### Computed values of band gaps for crystals of space group P4/mmm

The table lists the band gaps of 8 crystals of space group P4/mmm, calculated with AM05 in VASP. Before these calculations, the structures had been relaxed with r2SCAN. The column of mean atomic mass depends only on the formula of each crystal, not on the calculations.

```
crystal    band gap (eV)  mean atomic mass (u)
BaCaZr2O6          3.207                  45.6
BaCaHf2O6          3.598                  63.0
NaLaSn2O6          1.686                  49.5
CaHf2PbO6          2.988                  70.0
Sr2RuSnO6          0.000                  49.1
La2In8Rh           0.000                 118.1
ZrHfSn2O6          1.754                  60.3
BaCaTi2O6          1.789                  36.9
```

For these crystals, the band gap and the mean atomic mass appear unrelated. For BaCaTi2O6 1.789 eV, BaCaZr2O6 3.207 eV, BaCaHf2O6 3.598 eV, which differ only in one element taken from successive periods of the same group, the band gap increases steadily. For the 4 crystals that contain calcium, the band gap averages 2.895 eV. The remaining crystals average 0.860 eV.

AM05 generally underestimates band gaps relative to experiment. Whether each of these crystals can be prepared is not determined by such calculations. Some are known only as theoretical structures.